For this report, the gap between filled and empty levels, maximum shift of a host atom and outward shift of the neighbours of 10 point defects in crystals that contain aluminium were calculated with PBEsol using VASP 6.6.1, and the results are collected in the following table.

| crystal | crystal structure | defect | gap between filled and empty levels (eV) | max. shift of a host atom (Å) | mean outward shift of neighbours (Å) |
|---|---|---|---|---|---|
| ScAlGaInO6 | R3 | Ga-on-Sc antisite, cell of 40 atoms | 2.86 | 0.09 | -0.067 |
| ScAlIn2O6 | P-6m2 | In-on-Al antisite, cell of 40 atoms | 2.04 | 0.19 | 0.177 |
| Al2SbAs | R3m | Sb-on-Al antisite (next to 3 As and 1 Sb), cell of 28 atoms | 0.60 | 0.34 | 0.251 |
| Al4Sb2AsP | Cm | Sb-on-P antisite, cell of 32 atoms | 0.59 | 0.24 | 0.218 |
| AlGa2P3 | P3m1 | P-on-Al antisite (site 2 of 2), cell of 36 atoms | 0.10 | 0.04 | 0.020 |
| InAlSb2 | P3m1 | Al-on-Sb antisite (site 6 of 6), cell of 36 atoms | 0.00 | 0.23 | -0.130 |
| Al3Ga2Sb5 | Imm2 | Sb vacancy (next to 1 Al and 3 Ga), cell of 29 atoms | 0.00 | 0.94 | -0.369 |
| Al2In4Sb3As3 | Cm | Sb vacancy (next to 4 In), cell of 23 atoms | 0.00 | 0.87 | -0.231 |
| Al2InSb2As | P3m1 | Al vacancy (next to 1 As and 3 Sb), cell of 23 atoms | 0.00 | 0.45 | -0.309 |
| Al2GaIn2As5 | R3m | Al-on-As antisite (next to 4 In), cell of 30 atoms | 0.00 | 0.17 | 0.004 |

The 6 crystals that contain antimony have a mean gap between filled and empty levels of 0.20 eV, compared with 1.25 eV for the rest. The gap between filled and empty levels and the outward shift of the neighbours appear to be linked, since a larger gap between filled and empty levels generally comes with a larger outward shift of the neighbours in this set. The Ga-on-Sc antisite in ScAlGaInO6 does not follow this trend, however: its gap between filled and empty levels is larger than that of the Sb-on-P antisite in Al4Sb2AsP (2.86 eV against 0.59 eV), yet its outward shift of the neighbours, -0.067 Å, is smaller than the 0.218 Å of the Sb-on-P antisite in Al4Sb2AsP.